# Density of states near the Fermi level, density, volume per atom and formation energy across crystals of space group P-3m1

Here we give the density of states near the Fermi level, density, volume per atom and formation energy for 18 crystals of space group P-3m1. These are calculated values, obtained with PBEsol in VASP.

| crystal | DOS within 0.2 eV of the Fermi level (states/eV per atom) | density (g/cm³) | volume per atom (Å³) | formation energy (eV/atom) |
|---|---|---|---|---|
| Ba2HfTiSe6 | 0.29 | 6.24 | 26.0 | -1.56 |
| Hf4Sn2CN | 0.35 | 12.24 | 16.6 | -1.03 |
| HfCu2P2 | 0.13 | 8.22 | 14.8 | -0.67 |
| SrCd2Sb2 | 0.02 | 6.21 | 29.7 | -0.50 |
| HfRuN2 | 0.40 | 11.86 | 10.8 | -0.49 |
| Zn3Se2S | 0.25 | 6.11 | 17.5 | -0.44 |
| Hf2AlC3 | 0.45 | 10.13 | 11.5 | -0.43 |
| NiCu2PdSn4 | 0.37 | 8.74 | 18.2 | -0.26 |
| TaVC2 | 0.56 | 10.22 | 10.4 | -0.24 |
| Al6Cu2Ru | 0.38 | 4.49 | 16.0 | -0.21 |
| CuAu3Sn4 | 0.35 | 10.94 | 21.4 | -0.19 |
| PdPtS2 | 0.42 | 9.46 | 16.0 | -0.17 |
| RuRe | 0.75 | 17.09 | 14.0 | -0.03 |
| NbAl | 0.70 | 5.88 | 16.9 | -0.01 |
| MnCrTe2 | 0.62 | 7.17 | 21.0 | 0.01 |
| PdRh5 | 1.41 | 12.58 | 13.7 | 0.02 |
| FePd | 1.02 | 10.15 | 13.3 | 0.06 |
| Co2Ru | 1.44 | 10.55 | 11.5 | 0.19 |

The density of states near the Fermi level ranges from 0.02 states/eV per atom for SrCd2Sb2 to 1.44 states/eV per atom for Co2Ru. There is a general trend for the density of states near the Fermi level and the formation energy to rise together, although it does not hold for every crystal. Hf2AlC3 goes against the trend when set beside CuAu3Sn4. Its density of states near the Fermi level is higher, 0.45 states/eV per atom against 0.35 states/eV per atom, while its formation energy is lower, -0.43 eV/atom against -0.19 eV/atom.